**Summary of density of states near the Fermi level and work function for films with (11-20) faces that contain nitrogen**

Listed below are 12 films with (11-20) faces that contain nitrogen together with their density of states near the Fermi level and work function. These values were obtained from PBE calculations in SIESTA.

| crystal | crystal structure | film | DOS within 0.2 eV of the Fermi level (states/eV per atom) | work function (eV) |
|---|---|---|---|---|
| VN(11-20) | P6_3/mmc | 4.1 Å | 0.9 | 3.62 |
| ZrMoN2(11-20) | P-6m2 | 6.0 Å | 0.9 | 3.19 |
| NbVN2(11-20) | P3m1 | 9.3 Å | 0.7 | 3.58 |
| ZrTiInN(11-20) | P-6m2 | 6.4 Å | 0.6 | 2.87 |
| In2CN(11-20) | R-3m | 10.0 Å | 0.6 | 4.43 |
| ZrHf3CN3(11-20) | R3m | 4.9 Å | 0.5 | 3.01 |
| HfNbN2(11-20) | P-6m2 | 9.1 Å | 0.5 | 3.51 |
| ZrHfN2(11-20) | P-6m2 | 9.5 Å | 0.5 | 3.20 |
| TaFeN2(11-20) | P-6m2 | 8.8 Å | 0.5 | 3.66 |
| ZrTi3N4(11-20) | R-3m | 7.7 Å | 0.5 | 2.56 |
| Nb3VC2N2(11-20) | P-6m2 | 7.3 Å | 0.5 | 3.18 |
| AlWN2(11-20) | P3m1 | 9.0 Å | 0.3 | 3.51 |

No clear relation between work function and density of states near the Fermi level is apparent in this table. The work function is nearly the same for VN(11-20) and TaFeN2(11-20) (3.62 eV and 3.66 eV), but their densities of states near the Fermi level differ clearly, at 0.9 states/eV per atom and 0.5 states/eV per atom. The 5 crystals that contain zirconium have a mean work function of 2.97 eV, compared with 3.64 eV for the remaining crystals.